## Crystals of space group C2/m: minimum direct gap, effective electron mass and effective hole mass

The table below lists the minimum direct gap, effective electron mass and effective hole mass of 6 crystals of space group C2/m, which we calculate with optB86b-vdW in VASP 6.6.1. The crystal structures used here are relaxed beforehand with PBEsol.

<table>
<tr><th>crystal</th><th>minimum direct gap (eV)</th><th>electron mass (mₑ)</th><th>hole mass (mₑ)</th></tr>
<tr><td>InBiO3</td><td>2.0</td><td>0.3</td><td>1.0</td></tr>
<tr><td>Mg5Cd2O7</td><td>2.5</td><td>0.3</td><td>1.5</td></tr>
<tr><td>ScInO3</td><td>3.0</td><td>0.4</td><td>2.8</td></tr>
<tr><td>Mg5Zn2O7</td><td>3.5</td><td>0.3</td><td>1.6</td></tr>
<tr><td>Ba2GeSnF12</td><td>5.4</td><td>0.7</td><td>3.1</td></tr>
<tr><td>Ba2SiGeF12</td><td>6.2</td><td>1.0</td><td>3.4</td></tr>
</table>

Crystals with a larger effective hole mass mostly have a larger effective electron mass as well.